Calculated values of electron affinity, band gap and ionisation energy: films with (010) faces

For each of the 10 films with (010) faces below, the electron affinity, band gap and ionisation energy were calculated with PBEsol, using GPAW with local orbitals. All structures used here had previously been relaxed with r2SCAN.

```json
[
  {"crystal": "ScOF(010)", "crystal structure": "P2_1/c", "film": "7.7 Å", "electron affinity (eV)": 1.1, "band gap (eV)": 2.83, "ionisation energy (eV)": 3.96},
  {"crystal": "Ge2BiSbTe5(010)", "crystal structure": "Cm", "film": "6.1 Å", "electron affinity (eV)": 3.6, "band gap (eV)": 0.92, "ionisation energy (eV)": 4.54},
  {"crystal": "CaH2(010)", "crystal structure": "Pnma", "film": "7.1 Å", "electron affinity (eV)": 1.5, "band gap (eV)": 3.03, "ionisation energy (eV)": 4.54},
  {"crystal": "PbTe(010)", "crystal structure": "NiAs type", "film": "11.6 Å", "electron affinity (eV)": 4.2, "band gap (eV)": 0.38, "ionisation energy (eV)": 4.61},
  {"crystal": "Ge6TeSe5(010)", "crystal structure": "Cm", "film": "11.9 Å", "electron affinity (eV)": 4.0, "band gap (eV)": 0.87, "ionisation energy (eV)": 4.92},
  {"crystal": "ZnCd2Te2Se(010)", "crystal structure": "Imm2", "film": "8.8 Å", "electron affinity (eV)": 4.1, "band gap (eV)": 1.18, "ionisation energy (eV)": 5.26},
  {"crystal": "Zn5Te4Se(010)", "crystal structure": "Cm", "film": "8.5 Å", "electron affinity (eV)": 3.5, "band gap (eV)": 1.84, "ionisation energy (eV)": 5.31},
  {"crystal": "In4AsP3(010)", "crystal structure": "Cm", "film": "4.2 Å", "electron affinity (eV)": 3.5, "band gap (eV)": 1.96, "ionisation energy (eV)": 5.44},
  {"crystal": "Cd3SeS2(010)", "crystal structure": "Imm2", "film": "12.6 Å", "electron affinity (eV)": 4.6, "band gap (eV)": 1.23, "ionisation energy (eV)": 5.85},
  {"crystal": "HfTiS4(010)", "crystal structure": "Cmmm", "film": "8.4 Å", "electron affinity (eV)": 5.9, "band gap (eV)": 0.27, "ionisation energy (eV)": 6.20}
]
```

There is a broad tendency for the electron affinity and the ionisation energy to rise together, with some exceptions. PbTe(010) does not follow this pattern: its electron affinity is larger than that of In4AsP3(010) (4.2 eV against 3.5 eV), yet its ionisation energy is lower (4.61 eV against 5.44 eV). Of the crystals listed, HfTiS4(010) has the highest ionisation energy (6.20 eV) and ScOF(010) the lowest (3.96 eV).